## Density of states near the Fermi level, maximum atomic spin moment and degree of spin polarisation near the Fermi level across crystals that contain chromium

We calculated the density of states near the Fermi level, maximum atomic spin moment and degree of spin polarisation near the Fermi level of 13 crystals that contain chromium with PBEsol, using VASP, and collect the values below. All crystals entered the calculations in structures previously relaxed with PBE. Unlike the other columns, the mean atomic mass comes from the formula and not from the calculations.

| crystal | structure | mean atomic mass (u) | DOS within 0.2 eV of the Fermi level (states/eV per atom) | max. spin moment of an atom (μB) | degree of spin polarisation (%) |
|---|---|---|---|---|---|
| VCrO3 | R3c | 30.19 | 0.51 | 2.5 | 100.0 |
| NaCrWS4 | P2/m | 55.30 | 0.29 | 2.4 | 37.1 |
| TiCrO2 | P-3m1 | 32.97 | 0.81 | 3.5 | 29.3 |
| CrFeNi3Pt3 | P-4m2 | 108.64 | 1.18 | 3.1 | 20.6 |
| Ti2CrN3 | Immm | 31.63 | 0.38 | 2.1 | 17.9 |
| CrBiPO | P4/nmm | 76.99 | 0.38 | 2.1 | 17.1 |
| HfTa2CrN4 | P3m1 | 81.05 | 0.50 | 1.7 | 13.6 |
| Ta2CrRuN4 | P3m1 | 71.37 | 0.44 | 1.8 | 12.1 |
| TiCrCo4 | F-43m | 55.93 | 1.53 | 2.6 | 9.3 |
| CrAl8W | C2/m | 45.17 | 0.43 | 0.9 | 7.0 |
| CrSbPO | P4/nmm | 55.18 | 0.48 | 2.0 | 4.3 |
| MnCrSi2 | P2_1 | 40.78 | 0.86 | 1.2 | 2.3 |
| Cr3FeC4 | Pmmm | 32.48 | 0.80 | 1.6 | 1.3 |

In most pairs of crystals, the one with the larger maximum atomic spin moment also has the higher degree of spin polarisation near the Fermi level. An exception appears between TiCrCo4 (maximum atomic spin moment 2.6 μB, degree of spin polarisation near the Fermi level 9.3 %) and Ti2CrN3 (maximum atomic spin moment 2.1 μB, degree of spin polarisation near the Fermi level 17.9 %). The maximum atomic spin moment is larger for TiCrCo4, but its degree of spin polarisation near the Fermi level is lower.

TiCrO2 and VCrO3 do not follow the tendency either. TiCrO2 reaches the larger maximum atomic spin moment of the two (3.5 μB against 2.5 μB), yet its degree of spin polarisation near the Fermi level (29.3 %) is lower than that of VCrO3 (100.0 %). The maximum atomic spin moment is largest for TiCrO2 at 3.5 μB and smallest for CrAl8W at 0.9 μB. The mean maximum atomic spin moment is 2.7 μB for the 3 crystals that contain titanium and 1.9 μB for the remaining ones.